Using CP2K 2026.2, the defect formation energy and outward shift of the neighbours of the 6 point defects in crystals that contain selenium collected in this table were computed with PBEsol.

```
crystal     crystal structure                                                      defect  defect formation energy (eV)  mean outward shift of neighbours (Å)
FeSe2                    Pnnm                         Se-on-Fe antisite, cell of 24 atoms                         4.566                                 0.215
In2SeS                 Pmn2_1  Se-on-In antisite (next to 1 In and 3 S), cell of 32 atoms                         2.278                                 0.102
Cd2SeS                   P3m1            Se-on-S antisite (site 2 of 2), cell of 32 atoms                         0.190                                 0.078
SnPb5Se2S4               Cmmm            S-on-Pb antisite (site 3 of 3), cell of 24 atoms                         2.916                                 0.067
ZrHfSe4                 I-4m2                         Hf-on-Zr antisite, cell of 30 atoms                         0.069                                −0.020
ZnCd5Se5S                  Pm           Zn-on-Cd antisite (site 5 of 5), cell of 24 atoms                        −0.157                                −0.146
```

In most cases, a higher defect formation energy goes together with a larger outward shift of the neighbours. This does not hold for the S-on-Pb antisite in SnPb5Se2S4 compared with the Se-on-In antisite in In2SeS. With a higher defect formation energy, 2.916 eV versus 2.278 eV, the S-on-Pb antisite in SnPb5Se2S4 nonetheless has a smaller outward shift of the neighbours, 0.067 Å versus 0.102 Å. The smallest outward shift of the neighbours is found for the Zn-on-Cd antisite in ZnCd5Se5S (−0.146 Å), the largest outward shift of the neighbours for the Se-on-Fe antisite in FeSe2 (0.215 Å). Defect energies are for neutral defects, with atoms exchanged with the pure elements.